Calculated band gaps of crystals that contain sulfur

For 8 crystals that contain sulfur I ran G0W0@PBE calculations in VASP 6.6.1. The table shows the resulting band gaps. Before these calculations, the geometries had already been relaxed with r2SCAN. The mean atomic mass in the table is taken from the formula and is not a calculation result.

<table>
<tr><th>crystal</th><th>structure</th><th>band gap (eV)</th><th>mean atomic mass (u)</th></tr>
<tr><td>YS</td><td>rock salt</td><td>0.000</td><td>60.48</td></tr>
<tr><td>CaAlInTe2S2</td><td>C2</td><td>3.422</td><td>71.60</td></tr>
<tr><td>AlInS3</td><td>R3c</td><td>2.446</td><td>47.60</td></tr>
<tr><td>Pb2SO5</td><td>C2/m</td><td>4.442</td><td>65.81</td></tr>
<tr><td>Sn4TeSeS6</td><td>C2</td><td>2.538</td><td>72.81</td></tr>
<tr><td>PtS</td><td>P4_2/mmc</td><td>1.210</td><td>113.57</td></tr>
<tr><td>Zn2CdSe2S</td><td>P3m1</td><td>1.948</td><td>72.20</td></tr>
<tr><td>Ga2HgS4</td><td>I-4</td><td>2.632</td><td>66.90</td></tr>
</table>

In this set, the mean atomic mass and the band gap don't seem to be connected in any obvious way. I get the largest band gap for Pb2SO5, 4.442 eV, and the smallest band gap for YS, 0.000 eV. The mean atomic mass of Pb2SO5 (65.81 u) is very close to that of Ga2HgS4 (66.90 u). Their band gap is not: I get 4.442 eV and 2.632 eV.